Computed electron affinity, ionisation energy and band gap for films that contain zinc

This memo covers 7 films that contain zinc. Their electron affinity, ionisation energy and band gap come from WC calculations run in GPAW 26.7.0 and are given in the table that follows. Structural relaxation was done separately, with PBE, ahead of the calculations reported here.

| crystal | crystal structure | film | electron affinity (eV) | ionisation energy (eV) | band gap (eV) |
|---|---|---|---|---|---|
| ZnSe2(110) | Pa-3 | 9.0 Å | 4.358 | 5.16 | 0.81 |
| ZnTe(10-10) | wurtzite | 3.8 Å | 3.176 | 5.45 | 2.27 |
| ZnS(11-20) | wurtzite | 7.7 Å | 3.714 | 6.31 | 2.59 |
| ZnBi2O6(001) | P4_2/mnm | 5.0 Å | 6.074 | 6.43 | 0.36 |
| MgZnO2(11-20) | R3m | 4.9 Å | 3.522 | 5.55 | 2.02 |
| Zn2SeS(11-20) | R3m | 7.9 Å | 3.872 | 5.95 | 2.08 |
| MgZn2CdTe4(010) | Cm | 4.5 Å | 3.075 | 5.56 | 2.48 |

In most rows, a larger band gap is paired with a smaller electron affinity. Treat this as a tendency, not a rule. A counterexample: ZnS(11-20) (band gap 2.59 eV, electron affinity 3.714 eV) and ZnTe(10-10) (band gap 2.27 eV, electron affinity 3.176 eV). The band gap of ZnS(11-20) is larger, yet its electron affinity is larger. Of the crystals listed, ZnS(11-20) has the largest band gap (2.59 eV) and ZnBi2O6(001) has the smallest band gap (0.36 eV).